## The mean nearest-neighbour distance and surface energy of films with (110) faces

The table below lists the calculated mean nearest-neighbour distance and surface energy of 14 films with (110) faces, obtained with PET-MAD-S 1.6 in UPET.

```
crystal	crystal structure	film	mean nearest-neighbour distance (Å)	surface energy (J/m²)
TlI(110)	CsCl type	11.9 Å	3.5339	0.14
AuSn(110)	CsCl type	14.8 Å	2.9267	0.41
Li(110)	bcc	9.7 Å	2.9541	0.49
SnP(110)	I4mm	10.8 Å	2.5978	0.52
Li2GaAu(110)	F-43m	6.5 Å	2.5918	0.86
ZnCu2Hg(110)	Pmmm	4.3 Å	2.5769	0.91
Al4Cu(110)	I4/mmm	4.0 Å	2.6182	1.21
Sc4AlN5(110)	I4/mmm	4.5 Å	2.0630	1.31
Cu(110)	fcc	7.6 Å	2.4490	1.86
VAl(110)	P4/mmm	3.8 Å	2.5839	1.90
Ta2V(110)	I4/mmm	4.5 Å	2.5243	2.64
Ta3WMo2(110)	P4/mmm	9.0 Å	2.7035	2.95
TiN(110)	rock salt	7.4 Å	2.0273	3.08
ZrC(110)	rock salt	11.6 Å	2.2846	3.48
```

Among these crystals, ZrC(110) has the highest surface energy at 3.48 J/m², while TlI(110) has the lowest at 0.14 J/m². There is a general trend for the mean nearest-neighbour distance to be smaller where the surface energy is higher. Still, there are departures from the trend, such as Ta3WMo2(110) and ZnCu2Hg(110). Here Ta3WMo2(110) has the higher surface energy, at 2.95 J/m² against 0.91 J/m², while its mean nearest-neighbour distance is larger, at 2.7035 Å against 2.5769 Å.